### Calculated band gaps of crystals with the cubic perovskite structure

Below are the band gaps of 11 crystals with the cubic perovskite structure, as calculated using r2SCAN0 in VASP 6.6.1. The geometries used here are those obtained from an earlier relaxation with PBE. Mean atomic masses are taken from the formulae rather than from the calculations.

```
crystal  band gap (eV)  mean atomic mass (u)
SrHfO3           6.400                    63
SrZrO3           5.966                    45
TlCdCl3          4.416                    85
KCdCl3           4.391                    52
RbCdCl3          4.353                    61
SrTiO3           4.324                    37
CsCdCl3          4.286                    70
BaTiO3           4.137                    47
SrSnO3           3.911                    51
SnPbO3           3.833                    75
PbTiO3           3.764                    61
```

Of the crystals listed, SrHfO3 has the largest band gap (6.400 eV) and PbTiO3 the smallest (3.764 eV). No clear trend links mean atomic mass with band gap across these crystals. Averaged over the 4 crystals that contain strontium, the band gap is 5.150 eV. For the others the mean is 4.169 eV. Down one group of the periodic table, the band gap climbs step by step: SrTiO3 4.324 eV, SrZrO3 5.966 eV, SrHfO3 6.400 eV.